Calculated with PBEsol in VASP, the Fermi velocity and Debye temperature of 7 crystals that contain platinum are summarized in the following table.

```
crystal     structure  mean Fermi velocity (×10⁵ m/s)  elastic Debye temperature (K)
CuPtSb2         P-3m1                             7.7                         222.22
Cu2Pt            Immm                             6.4                         300.49
FePt2Mo        P4/mmm                             4.5                         405.46
NbPtSi   half-Heusler                             2.3                         231.91
Pt2W             Immm                             5.7                         367.94
TaPt             Pmma                             4.0                         328.23
TaPt3      Cu3Au type                             2.6                         268.40
```

Within this set, the Debye temperature shows no evident dependence on the Fermi velocity.